Below are 10 point defects in crystals that contain silicon with their distance to the site's neighbours and substitution energy, as calculated using UPET 0.3.1 with PET-OMat-S.

| crystal | crystal structure | defect | mean distance to neighbours (Å) | substitution energy (eV) |
|---|---|---|---|---|
| Si3N4 | P6_3/m | Ge-doped, cell of 28 atoms | 1.836 | 2.552 |
| Si3SnC4 | P-43m | P-doped, cell of 32 atoms | 1.839 | -2.161 |
| Si3Ge3N8 | P-6 | Sb-doped, cell of 28 atoms | 1.981 | 5.708 |
| Ge2SiN4 | Imma | Bi-doped, cell of 28 atoms | 2.179 | 4.996 |
| Si5PbC6 | P3m1 | P-doped, cell of 36 atoms | 2.220 | 0.426 |
| SiGe | P-6m2 | Ga-doped, cell of 32 atoms | 2.419 | 0.301 |
| CuRh2Si | Heusler | Zn-doped, cell of 32 atoms | 2.547 | -0.567 |
| Co2NiRuSi8 | P4/mmm | Al-doped, cell of 24 atoms | 2.589 | 2.000 |
| VW3Si6Ge2 | C2/m | As-doped, cell of 36 atoms | 2.679 | 0.544 |
| PdPtSiGe | Pm | Au-doped, cell of 32 atoms | 2.776 | 1.467 |

Of all entries, Au-doped PdPtSiGe has the largest distance to the site's neighbours at 2.776 Å, while Ge-doped Si3N4 has the smallest at 1.836 Å. In this set, knowing the distance to the site's neighbours of a crystal says little about its substitution energy. With a distance to the site's neighbours of 1.836 Å for Ge-doped Si3N4 and 1.839 Å for P-doped Si3SnC4, the two are close in distance to the site's neighbours. Their substitution energies, 2.552 eV and -2.161 eV, are not.